# Computed effective electron mass and band gap in crystals of three elements

The following table gives the effective electron mass and band gap of 6 crystals of three elements. Every value in it was calculated with PBE+U in GPAW 26.7.0. These values rest on structures that had already been relaxed, using PBEsol rather than the present method.

| crystal | structure | electron mass (mₑ) | band gap (eV) |
|---|---|---|---|
| CoP2O6 | P4_2/mnm | 0.44 | 1.7 |
| Cu4SO | P-43m | 0.50 | 1.6 |
| CuAuO | Cmme | 0.55 | 0.4 |
| Cu2SiO3 | Cmc2_1 | 0.62 | 1.8 |
| TiWO5 | Pmc2_1 | 0.91 | 2.2 |
| Nb2CoO6 | P4_2/mnm | 1.80 | 1.9 |

On the whole, crystals with a larger band gap also have a larger effective electron mass, though the rule is not strict. Compare CoP2O6 and CuAuO. The band gap is 1.7 eV for CoP2O6 and 0.4 eV for CuAuO, the effective electron mass 0.44 mₑ and 0.55 mₑ. Here the crystal with the larger band gap has the smaller effective electron mass, contrary to the trend.

If I average the band gap over the 3 crystals that contain copper, I get 1.3 eV. For the rest the mean is 1.9 eV. The band gap ranges from 0.4 eV for CuAuO up to 2.2 eV for TiWO5.